## Crystals that contain copper: computed Young's modulus and volume per atom

The table lists 17 crystals that contain copper. For each, it gives the Young's modulus and volume per atom. The values were calculated with PET-OMAD-S in UPET 0.3.1.

```
crystal      structure  Young's modulus (GPa)  volume per atom (Å³)
Be3Cu             C2/m                  193.4                 8.642
AlCu6Ge           Pmm2                  134.2                12.067
Cu5Pt             P2/m                  147.8                12.084
Cu6Ag             C2/m                  120.1                12.120
CuPt            P4/mmm                  169.7                13.235
Al2Cu3Ag3           Pm                   65.2                14.123
Cu4SbAs           P4mm                   84.4                14.801
CuAgAu            I4mm                  107.4                14.993
CaCu2Si2          Fmmm                  152.6                15.708
Mg2ZnCuS4         P4mm                  120.9                16.140
CaCu2Pt3          Cmmm                  160.5                16.348
CuPd5As2P2        Fmm2                   58.4                17.390
YScCu2          P4/mmm                   95.4                18.317
CuAg4AuSn6         R-3                   47.8                21.752
CuAu3Sn2Sb2       P2/m                   63.6                21.783
TiCu2HgTe4       I-42m                   24.3                28.301
CuAgI2           P-4m2                   25.6                29.858
```

- A higher Young's modulus generally went with a smaller volume per atom. This was a tendency, not a strict rule.
- CaCu2Pt3 went against this. Its Young's modulus was higher than that of Cu6Ag (160.5 GPa against 120.1 GPa). Yet its volume per atom was larger: 16.348 Å³ against 12.120 Å³.
- Mg2ZnCuS4 was another exception. Its Young's modulus was higher than that of Al2Cu3Ag3 (120.9 GPa against 65.2 GPa). Yet its volume per atom was larger than that of Al2Cu3Ag3 (16.140 Å³ against 14.123 Å³).